Results for point defects in crystals that contain silicon: change in volume per atom, distance to the site's neighbours and maximum gap near the Fermi level

The following table contains the calculated change in volume per atom, distance to the site's neighbours and maximum gap near the Fermi level for 8 point defects in crystals that contain silicon. All values were obtained with PBEsol in GPAW.

| crystal | crystal structure | defect | change in volume (%) | mean distance to neighbours (Å) | max. gap near the Fermi level (eV) |
|---|---|---|---|---|---|
| Si3GeO8 | Cmmm | F-doped, cell of 24 atoms | 3.41 | 2.002 | 2.673 |
| Si5Ge3 | P-43m | 5% In | 1.77 | 2.528 | 0.311 |
| SiGeSnN4 | Cm | Sb-doped, cell of 28 atoms | 0.71 | 2.089 | 0.969 |
| ZnSiAsP | Cc | Ge-doped, cell of 32 atoms | 0.63 | 2.382 | 1.039 |
| SiGe3 | P-4m2 | P-doped, cell of 32 atoms | 0.44 | 2.425 | 0.253 |
| SnSiO4 | Cmmm | In-doped, +1% biaxial strain in the (001) plane, cell of 24 atoms | 0.35 | 2.101 | 2.209 |
| Si3SnC4 | P3m1 | 6.25% N | -0.46 | 1.964 | 0.256 |
| SiPbC2 | P-4m2 | In-doped, cell of 32 atoms | -0.64 | 2.201 | 1.053 |

With 3.41 %, F-doped Si3GeO8 showed the largest change in volume per atom of all entries. At the other end, the change in volume per atom of In-doped SiPbC2 was -0.64 %. No clear relation between the change in volume per atom and the maximum gap near the Fermi level was found in this table. The 4 crystals that contain germanium had a mean change in volume per atom of 1.58 %, compared with -0.03 % for the remainder.